# Crystals that contain lead, calculated bulk modulus, elastic constant C11, shear modulus and effective hole mass

For 8 crystals that contain lead, the bulk modulus, elastic constant C11, shear modulus and effective hole mass below were calculated with r2SCAN+rVV10 using the unnamed plane-wave code.

```
crystal            structure  bulk modulus (GPa)  C11 (GPa)  shear modulus (GPa)  hole mass (mₑ)
SnPb2I6                P-3m1                14.5       29.1                    7            3.12
ZrTiSnPbO6               R3m               136.8      246.5                   48            0.76
WPbSe4                I4_1/a                35.7       61.1                    8            0.73
ScPb2SbO6             P4/mmm               164.9      280.2                   92            0.62
TiSnPb2O6               P4mm               135.7      288.1                   65            0.61
ZrTiPb2O6             P4/mmm               185.3      312.8                   95            0.46
TaAlPb2O6              Fm-3m               196.9      308.6                  104            0.46
PbTiO3      cubic perovskite               198.0      331.6                  106            0.44
```

As a rule, the effective hole mass is smaller where the elastic constant C11 is higher. The tendency fails for ZrTiSnPbO6 compared with WPbSe4: elastic constant C11 246.5 GPa against 61.1 GPa, yet effective hole mass 0.76 mₑ against 0.73 mₑ, so its effective hole mass is larger despite its higher elastic constant C11. The 3 crystals that contain tin have a mean effective hole mass of 1.50 mₑ, the others one of 0.54 mₑ. The effective hole mass is largest for SnPb2I6 and smallest for PbTiO3, at 3.12 mₑ and 0.44 mₑ.